## Formation energy and Young's modulus for a set of crystals of space group C2/c

For 9 crystals of space group C2/c, the table gives the formation energy and Young's modulus as calculated with PET-OMat-S. The calculations were run in UPET.

| crystal | formation energy (eV/atom) | Young's modulus (GPa) |
|---|---|---|
| TaW2Mo | -0.0786 | 269.1 |
| Co4B3 | -0.2744 | 257.3 |
| Ta2VC3 | -0.5585 | 437.5 |
| TaNb2C3 | -0.5643 | 413.5 |
| PtP2 | -0.5866 | 169.4 |
| Na3BSe3 | -0.7989 | 26.1 |
| Li5HfP3 | -0.8229 | 77.2 |
| HfNb3N4 | -1.2525 | 411.8 |
| Sc2AlN3 | -1.6363 | 361.4 |

The lowest Young's modulus belongs to Na3BSe3, at 26.1 GPa. The highest belongs to Ta2VC3, at 437.5 GPa. Comparing the formation energy with the Young's modulus, there is no clear relation between them for this set of crystals. The 3 crystals that contain tantalum have a mean Young's modulus of 373.4 GPa, the others one of 217.2 GPa.